The values of phonon-limited hole mobility at 300 K, density and lattice parameter a shown here for 7 crystals of space group P-3m1 come from r2SCAN calculations carried out in VASP. For the mobility, the bands were fitted to HSE06 in VASP, and the electron–phonon couplings come from a GGA in Quantum ESPRESSO.

```
crystal   hole mobility at 300 K (cm²/(V s))  density (g/cm³)   a (Å)
Ti2CN4                                  28.7             3.69  3.3031
SrZn2P2                                174.9             4.54  4.0812
BaMg2P2                                 44.0             3.27  4.3693
BaMg2As2                                69.5             4.11  4.4870
SrMg2Sb2                               138.1             4.14  4.7240
BaMg2Sb2                               147.2             4.36  4.7955
SrCa2Sb2                                39.7             3.72  5.1408
```

Broadly speaking, crystals whose phonon-limited hole mobility at 300 K is higher mostly have a higher density too. This does not hold for BaMg2P2 and Ti2CN4. The phonon-limited hole mobility at 300 K of BaMg2P2 is higher (44.0 cm²/(V s) against 28.7 cm²/(V s)), but its density of 3.27 g/cm³ is lower than the 3.69 g/cm³ of Ti2CN4. The phonon-limited hole mobility at 300 K is highest for SrZn2P2 and lowest for Ti2CN4, at 174.9 cm²/(V s) and 28.7 cm²/(V s) respectively. Replacing one element by the one below it in its group gives the series BaMg2P2 44.0 cm²/(V s), BaMg2As2 69.5 cm²/(V s), BaMg2Sb2 147.2 cm²/(V s), and the phonon-limited hole mobility at 300 K rises each time.